The table below lists the change in volume per atom and distance to the site's neighbours of 9 point defects in crystals that contain aluminium, all calculated with SevenNet-l3i5 in SevenNet.

```
crystal  crystal structure                                                               defect  change in volume (%)  mean distance to neighbours (Å)
YAlO3                  R32                                                               25% Ti                -4.892                            2.118
ZrAl3               I4/mmm                                                             12.5% Ta                -1.092                            2.869
NaAlSi              P4/nmm                                                             12.5% Mg                -0.849                            3.279
AlN              rock salt                                            C-doped, cell of 32 atoms                -0.106                            2.012
Al3AsP2               P3m1                                           Ge-doped, cell of 24 atoms                 0.195                            2.407
MnAlCo2            Heusler                                                               25% Ni                 0.898                            2.506
LiAl                  R-3m    Sn-doped, +2% biaxial strain in the (111) plane, cell of 32 atoms                 1.062                            2.891
GaAlSb2              P-4m2                                                             12.5% Cd                 1.071                            2.832
Al2CoNi               Cmmm  Ga-doped, +0.5% biaxial strain in the (001) plane, cell of 32 atoms                 1.546                            2.709
```

I could not find a clear connection between the distance to the site's neighbours and the change in volume per atom in these results. The distance to the site's neighbours ranges from 2.012 Å for C-doped AlN up to 3.279 Å for NaAlSi with 12.5% Mg.